### Minimum direct gaps of crystals of three elements

The minimum direct gaps given here for 10 crystals of three elements were obtained by calculation, with LDA as the method and FLEUR as the code. The geometries entering the workflow had already been relaxed using PBEsol, not the method of the property calculations. Unlike the other columns, the mean atomic mass comes from the formula of each crystal rather than from the calculations.

```
crystal              minimum direct gap (eV)  mean atomic mass (u)
CaMg2N2 (P-3m1)                          2.2                 23.34
ScAl2N3 (P3m1)                           3.0                 23.49
Y2Al3N5 (R-3m)                           1.5                 32.88
MgZn3O4 (Amm2)                           1.2                 35.56
NbNO (P2_1/c)                            1.7                 40.97
ZrNF (half-Heusler)                      3.7                 41.41
LiTaO3 (R3c)                             3.7                 47.18
Al2SbAs (P3m1)                           0.2                 62.66
Cs2TeCl6 (Fm-3m)                         2.7                 67.35
TaCu3Se4 (P-43m)                         1.9                 85.93
```

The mean atomic mass gives little indication of the minimum direct gap here, since the two do not follow each other in any clear way. The crystals NbNO and ZrNF have nearly the same mean atomic mass (40.97 u and 41.41 u) but clearly different values of minimum direct gap, 1.7 eV and 3.7 eV respectively.